The 8 point defects in crystals that contain gallium in the following table are characterised by their distance to the site's neighbours and maximum atomic spin moment, each value being the result of a calculation with r2SCAN in VASP.

```json
[
  {"crystal": "Al2GaB3N6", "crystal structure": "P3m1", "defect": "Ge-doped, cell of 48 atoms", "mean distance to neighbours (Å)": 1.9173, "max. spin moment of an atom (μB)": 0.1},
  {"crystal": "AlGa3O6", "crystal structure": "R3", "defect": "Hg-doped, cell of 40 atoms", "mean distance to neighbours (Å)": 2.2426, "max. spin moment of an atom (μB)": 0.2},
  {"crystal": "Al5GaN6", "crystal structure": "P31m", "defect": "O-doped, cell of 36 atoms", "mean distance to neighbours (Å)": 2.0249, "max. spin moment of an atom (μB)": 0.3},
  {"crystal": "GaCuSe2", "crystal structure": "I-42d", "defect": "25% Hf", "mean distance to neighbours (Å)": 2.5434, "max. spin moment of an atom (μB)": 0.4},
  {"crystal": "AgGaS2", "crystal structure": "I-42d", "defect": "12.5% Pt", "mean distance to neighbours (Å)": 2.4114, "max. spin moment of an atom (μB)": 0.5},
  {"crystal": "GaN", "crystal structure": "wurtzite", "defect": "5.56% Au", "mean distance to neighbours (Å)": 2.1758, "max. spin moment of an atom (μB)": 0.6},
  {"crystal": "AlGa3Sb4", "crystal structure": "R3m", "defect": "Ti-doped, cell of 32 atoms", "mean distance to neighbours (Å)": 2.7072, "max. spin moment of an atom (μB)": 0.9},
  {"crystal": "MgGaNi2", "crystal structure": "Heusler", "defect": "Mn-doped, cell of 32 atoms", "mean distance to neighbours (Å)": 2.4820, "max. spin moment of an atom (μB)": 3.7}
]
```

A tendency can be seen between the two properties, in that a larger maximum atomic spin moment usually comes with a larger distance to the site's neighbours. Compare GaN with 5.56% Au and GaCuSe2 with 25% Hf. Although the maximum atomic spin moment of GaN with 5.56% Au is larger (0.6 μB against 0.4 μB), its distance to the site's neighbours (2.1758 Å) is smaller than the 2.5434 Å of GaCuSe2 with 25% Hf. A mean distance to the site's neighbours of 2.0393 Å is found for the 3 crystals that contain nitrogen, and of 2.4773 Å for the rest. Among these crystals the distance to the site's neighbours is largest for Ti-doped AlGa3Sb4, at 2.7072 Å, and smallest for Ge-doped Al2GaB3N6, at 1.9173 Å.